# Volume per atom, formation energy and band gap for a set of crystals of space group P-42_1m

For 8 crystals of space group P-42_1m we computed the volume per atom, formation energy and band gap at the r2SCAN level in VASP 6.6.1. The results are given in the following table. Unlike the other columns, the mean atomic mass is simply worked out from the formula.

```
crystal     volume per atom (Å³)  formation energy (eV/atom)  band gap (eV)  mean atomic mass (u)
NaPb5                      33.48                      -0.049          0.000                   176
Ag3Se2                     23.04                      -0.074          0.000                    96
Au3Se2                     22.50                       0.150          0.000                   150
NaGe5                      20.64                       0.042          0.000                    64
Sr2MgPb2O7                 17.40                      -1.971          1.794                    60
Cu3Se2                     17.35                      -0.199          0.000                    70
Sr2CdSi2O7                 14.89                      -2.952          4.018                    38
SnSiO4                      9.84                      -2.291          2.861                    35
```

There is a tendency for a larger volume per atom to come with a higher mean atomic mass, with some exceptions. One exception is Ag3Se2 compared with Au3Se2: Ag3Se2 has the larger volume per atom of the two (23.04 Å³ against 22.50 Å³), yet its mean atomic mass is lower (96 u against 150 u). On average, the volume per atom is 14.04 Å³ for the 3 crystals that contain oxygen and 23.40 Å³ for all others. For the volume per atom, the range runs from 9.84 Å³ for SnSiO4 up to 33.48 Å³ for NaPb5. Across the series Cu3Se2 17.35 Å³, Ag3Se2 23.04 Å³, Au3Se2 22.50 Å³, where a single element moves down its group, the volume per atom changes direction along the way.